Films with (0001) faces that contain platinum: density of states near the Fermi level, surface energy and work function

This table summarises the density of states near the Fermi level, surface energy and work function of 7 films with (0001) faces that contain platinum. The values are not measured but were calculated with PBEsol in VASP.

| crystal | crystal structure | film | DOS within 0.2 eV of the Fermi level (states/eV per atom) | surface energy (J/m²) | work function (eV) |
|---|---|---|---|---|---|
| PtIr3(0001) | P6_3/mmc | 6.7 Å | 1.61 | 2.19 | 5.707 |
| Pt2Sn3(0001) | P6_3/mmc | 19.5 Å | 0.40 | 0.89 | 4.003 |
| Ga3Pt2(0001) | P-3m1 | 15.6 Å | 0.21 | 1.20 | 4.387 |
| Pd2Pt(0001) | P-3m1 | 6.7 Å | 2.07 | 1.79 | 5.375 |
| Pt2Si3(0001) | P6_3/mmc | 18.0 Å | 0.32 | 1.33 | 4.331 |
| NiPt2(0001) | CdI2 type | 19.4 Å | 1.51 | 1.39 | 5.515 |
| Pt2Bi3Sb(0001) | R-3 | 11.9 Å | 0.61 | 1.04 | 4.143 |

The density of states near the Fermi level and the surface energy rise together in most cases, though not in every pair of crystals. Pt2Sn3(0001) departs from this trend. Its density of states near the Fermi level is higher than that of Ga3Pt2(0001) (0.40 states/eV per atom against 0.21 states/eV per atom), yet its surface energy is lower (0.89 J/m² against 1.20 J/m²).

A similar exception is presented by Pt2Bi3Sb(0001) and Pt2Si3(0001). Of the two, Pt2Bi3Sb(0001) has the higher density of states near the Fermi level (0.61 states/eV per atom and 0.32 states/eV per atom, respectively), while its surface energy of 1.04 J/m² is nonetheless lower than the value of 1.33 J/m² obtained for Pt2Si3(0001). The density of states near the Fermi level is highest for Pd2Pt(0001), at 2.07 states/eV per atom, and lowest for Ga3Pt2(0001), at 0.21 states/eV per atom.